### Calculated density, electronic permittivity and shear modulus for crystals of space group P2_1/m that contain oxygen

The table below lists the density, electronic permittivity and shear modulus of 6 crystals of space group P2_1/m that contain oxygen, all calculated with PBEsol in VASP 6.6.1.

| crystal | density (g/cm³) | electronic relative permittivity | shear modulus (GPa) |
|---|---|---|---|
| NaHO | 2.140 | 2.44 | 15.0 |
| Li2H4BrClO2 | 2.387 | 2.90 | 16.1 |
| NaClO3 | 2.538 | 2.46 | 6.8 |
| TiSnO3 | 5.039 | 6.17 | 28.3 |
| LuScO3 | 7.545 | 4.64 | 47.5 |
| LuYO3 | 8.153 | 4.44 | 49.3 |

The shear modulus is highest for LuYO3 and lowest for NaClO3, at 49.3 GPa and 6.8 GPa respectively. The shear modulus and the density go roughly together in this table, in that a higher shear modulus usually comes with a higher density. Comparing NaHO and NaClO3 shows an exception. The shear modulus is higher for NaHO (15.0 GPa) than for NaClO3 (6.8 GPa). The density, however, is lower for NaHO (2.140 g/cm³) than for NaClO3 (2.538 g/cm³).